# Computed density of states near the Fermi level and lattice parameter b: crystals of space group Pm that contain silicon

Below are density of states near the Fermi level and lattice parameter b of 15 crystals of space group Pm that contain silicon. All values were calculated with LDA in CP2K 2026.2.

| crystal | DOS within 0.2 eV of the Fermi level (states/eV per atom) | b (Å) |
|---|---|---|
| In3Ni4Si3 | 0.430 | 3.938 |
| Cd3Ni4Si3 | 0.276 | 3.856 |
| Ni4Hg3Si3 | 0.286 | 3.851 |
| Si4Sn3C | 0.183 | 3.812 |
| Zn3Ni4Si3 | 0.258 | 3.793 |
| Ti3NiSi4 | 0.488 | 3.784 |
| ZrTi2NiSi4 | 0.570 | 3.661 |
| Zr2Ti2Si3Ge | 0.326 | 3.642 |
| TiVSiGe | 0.642 | 3.629 |
| Si6GeC | 0.085 | 3.589 |
| SiSnTe2S2 | 0.337 | 3.521 |
| Ni4Si3Ge | 0.261 | 3.339 |
| CoNi3Si3Ge | 0.285 | 3.245 |
| Co2Ni2SiGe3 | 0.369 | 3.231 |
| Si3Sn2C3 | 0.259 | 2.662 |

No clear trend links the lattice parameter b to the density of states near the Fermi level in these crystals. 4 crystals here contain titanium. Their density of states near the Fermi level averages 0.506 states/eV per atom, against 0.275 states/eV per atom for the others. Zr2Ti2Si3Ge and TiVSiGe have nearly the same lattice parameter b, 3.642 Å and 3.629 Å, but their density of states near the Fermi level differs clearly: 0.326 states/eV per atom against 0.642 states/eV per atom. The highest density of states near the Fermi level belongs to TiVSiGe (0.642 states/eV per atom), the lowest to Si6GeC (0.085 states/eV per atom). Some of these crystals exist only on paper. Calculations like these do not tell whether all of them can be made.